Calculated electron affinity, minimum direct gap and ionisation energy of films that contain silicon

The following table presents calculated values of the electron affinity, minimum direct gap and ionisation energy for 9 films that contain silicon. The calculations were performed in Quantum ESPRESSO 7.5 with PBEsol.

| crystal | crystal structure | film | electron affinity (eV) | minimum direct gap (eV) | ionisation energy (eV) |
|---|---|---|---|---|---|
| ZrSiO4(110) | – | 9 Å, O at the surface | 3.57 | 4.426 | 7.858 |
| SnSiO4(100) | P-42_1m | 6.7 Å | 5.78 | 1.929 | 7.709 |
| Si3GeF(010) | – | 13 Å, H-capped, F at the surface | 6.48 | 0.457 | 6.848 |
| SiC(10-10) | P6_3mc | 5.3 Å, H-capped | 2.05 | 3.046 | 5.098 |
| Si2Ge(11-20) | P-3m1 | 3.9 Å, H-capped | 3.02 | 1.994 | 5.016 |
| MgSiN2(11-20) | R-3m | 8.5 Å | 2.26 | 2.396 | 4.654 |
| Cu2SiSeS2(010) | Imm2 | 16.5 Å | 4.24 | 0.389 | 4.580 |
| Si3Ge(001) | P2/m | 20.1 Å, H-capped | 3.85 | 0.443 | 4.294 |
| ScAlSi2O7(001) | – | 9 Å, Sc at the surface | 1.00 | 2.344 | 3.345 |

The electron affinity and the minimum direct gap tend to move in opposite directions: crystals with a larger electron affinity mostly show a smaller minimum direct gap. Compared with ScAlSi2O7(001), ZrSiO4(110) has the larger electron affinity (3.57 eV against 1.00 eV) and nevertheless the larger minimum direct gap (4.426 eV against 2.344 eV), contrary to the tendency. Separating the 3 crystals that contain germanium from the remainder gives mean values of the minimum direct gap of 0.965 eV and 2.422 eV, respectively.